### Calculated distance to the site's neighbours and change in volume per atom for point defects in crystals that contain silicon

Below are distance to the site's neighbours and change in volume per atom of 11 point defects in crystals that contain silicon. All values were calculated in MACE with MACE-MPA-0.

\begin{tabular}{lrrrr}
\hline
crystal & crystal structure & defect & mean distance to neighbours (Å) & change in volume (\%) \\
\hline
BaSi2 & Pnma & W-doped, cell of 24 atoms & 2.60 & -0.474 \\
Mg2Si2AsP3 & C2 & 6.67\% S & 2.47 & -0.364 \\
SiGeN2O & Cm & Al-doped, cell of 35 atoms & 1.83 & -0.103 \\
Zr6Co4Si5Ge & Cm & 8.33\% Sc & 3.09 & -0.075 \\
SiGe2SnO8 & Imm2 & 25\% B & 1.94 & 0.011 \\
SiGe5 & C2/m & Al-doped, cell of 24 atoms & 2.47 & 0.542 \\
Si5Ge & P3m1 & Al-doped, cell of 36 atoms & 2.45 & 0.555 \\
Mg2SiGeN4 & P2\_1 & C-doped, cell of 32 atoms & 2.00 & 0.725 \\
WSi2 & I4/mmm & Ti-doped, cell of 27 atoms & 2.66 & 1.274 \\
IrRuSi2 & P4/mmm & In-doped, cell of 32 atoms & 2.85 & 2.406 \\
MgSiO3 & Cmcm & 8.33\% Bi & 2.21 & 5.441 \\
\hline
\end{tabular}

MgSiO3 with 8.33% Bi has the largest change in volume per atom (5.441 %), W-doped BaSi2 the smallest change in volume per atom (−0.474 %). No clear link between change in volume per atom and distance to the site's neighbours appears in these data.